## Computed values for point defects in crystals that contain sulfur: defect formation energy and gap between filled and empty levels

This table collects the calculated defect formation energy and gap between filled and empty levels of 8 point defects in crystals that contain sulfur. All values come from r2SCAN+D3(BJ) calculations carried out in GPAW.

| crystal | crystal structure | defect | defect formation energy (eV) | gap between filled and empty levels (eV) |
|---|---|---|---|---|
| Bi4Te3S3 | R3m | S-on-Te antisite (site 2 of 3), cell of 30 atoms | −0.263 | 0.660 |
| PtSn3S8 | C2/m | Pt-on-Sn antisite (site 1 of 2), cell of 24 atoms | 0.098 | 1.327 |
| ZrHfS4 | P2/m | S interstitial, cell of 25 atoms | 1.381 | 1.386 |
| W2TeSeS2 | P3m1 | Te vacancy, cell of 23 atoms | 1.815 | 0.332 |
| W3MoS8 | P-6m2 | S vacancy (site 2 of 4), cell of 47 atoms | 3.562 | 0.517 |
| HfSeS | P2_1/m | Se vacancy, cell of 23 atoms | 3.936 | 0.000 |
| Mo3TeSeS4 | Cm | Te interstitial, cell of 28 atoms | 4.859 | 0.655 |
| TiS3 | P2_1/m | Ti vacancy, cell of 31 atoms | 7.587 | 0.000 |

The defect formation energy ranges from −0.263 eV for the S-on-Te antisite in Bi4Te3S3 to 7.587 eV for the Ti vacancy in TiS3. Where the defect formation energy is higher, the gap between filled and empty levels is generally smaller. The tendency does not hold for the S interstitial in ZrHfS4 and the S-on-Te antisite in Bi4Te3S3. Here the crystal with the higher defect formation energy, the S interstitial in ZrHfS4 (1.381 eV against −0.263 eV), has the larger gap between filled and empty levels (1.386 eV against 0.660 eV).

All defects are taken to be neutral, with energies referred to exchange of atoms with the pure elements.